## Table of maximum atomic spin moments for crystals of space group I4/mmm

For 13 crystals of space group I4/mmm, maximum atomic spin moments were computed with r2SCAN, using GPAW, and are collected below. Structures were relaxed beforehand with PBEsol. For reference, the mean atomic mass is read off the formula rather than calculated.

```
crystal   max. spin moment of an atom (μB)  mean atomic mass (u)
Fe2CoPd                              2.994                    69
K2MnF4                               4.470                    30
CsFe2As2                             1.496                    79
Fe2CoCu                              2.895                    59
Fe2CoPt                              2.982                    91
Fe3N2                                2.488                    39
Ni2Pt                                0.883                   104
AlFe2Mo                              1.901                    59
TiAu2                                0.358                   147
Ni2Au                                0.710                   105
Ni2Pd                                0.889                    75
Co3N2                                1.205                    41
Mn3N2                                3.013                    39
```

Set side by side, mean atomic mass and maximum atomic spin moment mostly run against each other, a higher mean atomic mass going with a smaller maximum atomic spin moment. Not every pair follows the tendency. The mean atomic mass of Fe2CoPt is higher than that of Co3N2 (91 u versus 41 u), while its maximum atomic spin moment of 2.982 μB is larger than the 1.205 μB of Co3N2. The largest maximum atomic spin moment in the table belongs to K2MnF4 (4.470 μB), the smallest maximum atomic spin moment to TiAu2 (0.358 μB). Among the 3 crystals that contain nickel, the mean maximum atomic spin moment comes to 0.827 μB, while the others have a mean of 2.380 μB.